# Density and band gap of crystals that contain magnesium

The table below lists the density and band gap of 9 crystals that contain magnesium, all calculated with optB88-vdW in CP2K.

```
crystal,density (g/cm³),band gap (eV)
MgF2 (rutile),3.0,6.706
MgO2 (Pa-3),3.2,3.760
MgBrF (P6_3/mmc),2.8,3.535
MgTe (P4_2/mnm),3.5,2.080
MgPbS2 (R3m),4.3,1.217
MgAg (CsCl type),5.8,0.000
MgZnSe2 (P4/mmm),5.0,0.000
MgScB4 (Immm),3.1,0.000
MgRh (CsCl type),6.9,0.000
```

There is a general tendency for the band gap to be smaller in crystals whose density is higher. Exceptions exist. For MgPbS2, the density is 4.3 g/cm³ and the band gap 1.217 eV, for MgScB4 they are 3.1 g/cm³ and 0.000 eV, so the density of MgPbS2 is higher while its band gap is larger.